Computed change in volume per atom, maximum gap near the Fermi level and distance to the site's neighbours for a set of point defects in crystals that contain arsenic

The change in volume per atom, maximum gap near the Fermi level and distance to the site's neighbours in this table belong to 14 point defects in crystals that contain arsenic and result from calculations with PBEsol in GPAW.

| crystal | crystal structure | defect | change in volume (%) | max. gap near the Fermi level (eV) | mean distance to neighbours (Å) |
|---|---|---|---|---|---|
| Ga6SbAs5 | P31m | Be-doped, cell of 36 atoms | −1.74 | 0.287 | 2.296 |
| K4HgAsP | R3m | Ge-doped, cell of 28 atoms | 0.87 | 0.393 | 2.499 |
| Be2SiGeAs4 | I-4 | Te-doped, cell of 32 atoms | 1.70 | 0.402 | 2.529 |
| Ga3AlAs4 | Cm | 12.5% Se | 1.30 | 0.496 | 2.558 |
| Al2Ga5As7 | R3m | Zn-doped, cell of 42 atoms | −0.28 | 0.504 | 2.429 |
| AlInAs2 | P-4m2 | Te-doped, cell of 32 atoms | 2.17 | 0.575 | 2.790 |
| GaAs | zinc blende | 25% Si | −0.58 | 0.594 | 2.415 |
| AlBAs2 | I2_12_12_1 | Te-doped, cell of 32 atoms | 1.16 | 0.599 | 2.327 |
| AlGa2As3 | Imm2 | Bi-doped, +0.75% biaxial strain in the (001) plane, cell of 30 atoms | 1.38 | 0.654 | 2.657 |
| GaAlAs2 | P3m1 | Zn-doped, −0.8% biaxial strain in the (0001) plane, cell of 36 atoms | 0.18 | 0.695 | 2.423 |
| ScAl2Ga3As6 | P31m | Mg-doped, cell of 36 atoms | 0.76 | 0.784 | 2.575 |
| Al2AsP | P-4m2 | N-doped, cell of 32 atoms | −4.05 | 0.939 | 1.997 |
| Al4In2As3P3 | Cm | 16.7% Si | 0.70 | 0.947 | 2.516 |
| Al4As3P | Pmm2 | Sb-doped, cell of 32 atoms | 1.50 | 1.121 | 2.610 |

The maximum gap near the Fermi level is largest for Sb-doped Al4As3P, at 1.121 eV, and smallest for Be-doped Ga6SbAs5, at 0.287 eV. Knowing the maximum gap near the Fermi level of a crystal here tells you little about its distance to the site's neighbours.